# Extinction coefficient at 193 nm, refractive index at 193 nm and onset of strong absorption in crystals of three elements

Calculations with r2SCAN (shifted to the r2SCAN0 gap) in VASP give the extinction coefficient at 193 nm, refractive index at 193 nm and onset of strong absorption shown here. The set holds 12 crystals of three elements.

| crystal | extinction coefficient at 193 nm | refractive index at 193 nm | onset of absorption above 10 per μm (eV) |
|---|---|---|---|
| CaHF (half-Heusler) | 0.000 | 1.803 | 7.555 |
| AgGaS2 (I-42d) | 1.069 | 2.901 | 4.329 |
| AlGa7C6 (Pm) | 2.537 | 3.162 | 4.030 |
| Al3GaC3 (Pm) | 1.798 | 3.927 | 4.930 |
| Ca4H7F (P-43m) | 1.058 | 2.373 | 5.728 |
| Ti3Bi4O12 (I4/mmm) | 1.268 | 3.536 | 5.429 |
| CdSnP2 (P-4m2) | 2.539 | 2.140 | 2.431 |
| MgSiAs2 (I-42d) | 2.603 | 2.497 | 3.695 |
| Ca4H3F5 (P-43m) | 0.000 | 1.728 | 7.743 |
| SrSnO3 (I4/mcm) | 0.246 | 2.060 | 5.649 |
| Al3Ga5C6 (Pm) | 2.384 | 3.409 | 4.371 |
| AlAgSe2 (I-42d) | 1.319 | 2.687 | 4.521 |

Onset of strong absorption and extinction coefficient at 193 nm tend to move in opposite directions. Where the onset of strong absorption is higher, the extinction coefficient at 193 nm is mostly lower. One exception is Al3GaC3 compared with AgGaS2. The onset of strong absorption of Al3GaC3 is higher (4.930 eV against 4.329 eV). Its extinction coefficient at 193 nm, 1.798, is still higher than the 1.069 of AgGaS2.

A mean extinction coefficient at 193 nm of 0.353 holds for the 3 crystals that contain calcium. The remaining crystals average 1.751. Compare AgGaS2 with Al3Ga5C6. Their onset of strong absorption values, 4.329 eV and 4.371 eV, nearly match. Their extinction coefficient at 193 nm values, 1.069 and 2.384, clearly do not.